Table of mean nearest-neighbour distance and formation energy for crystals that contain aluminium

The table lists the mean nearest-neighbour distance and formation energy of 9 crystals that contain aluminium, calculated with PBE in CP2K. Unlike the other values, the mean atomic mass was not calculated but taken from the formula.

```
crystal     structure  mean nearest-neighbour distance (Å)  formation energy (eV/atom)  mean atomic mass (u)
LaTiAl2O6        P3m1                               2.0491                      -2.523                 33.67
AlInO3             Cm                               1.9211                      -2.087                 37.96
TaAl10Co          R-3                               2.6915                      -0.132                 42.48
Al3Ge2         P4/mbm                               2.7460                       0.178                 45.24
Al3Sb2P         I-4m2                               2.5653                      -0.285                 59.24
AlGa7As6N2         R3                               2.1725                      -0.189                 62.04
AlPb2BiO6       Fm-3m                               2.1423                      -1.349                 74.64
AlGa3Sb3N        P3m1                               2.4310                       0.129                 76.93
Al2InBi3        I-4m2                               2.8242                       0.033                132.62
```

On the whole, the mean nearest-neighbour distance is larger where the formation energy is higher, although the tendency is not strict. An exception is seen for AlGa3Sb3N and TaAl10Co: AlGa3Sb3N has the higher formation energy of the two (0.129 eV/atom against -0.132 eV/atom), yet its mean nearest-neighbour distance is smaller (2.4310 Å against 2.6915 Å). At the ends of the range of the mean nearest-neighbour distance stand Al2InBi3 (2.8242 Å) and AlInO3 (1.9211 Å).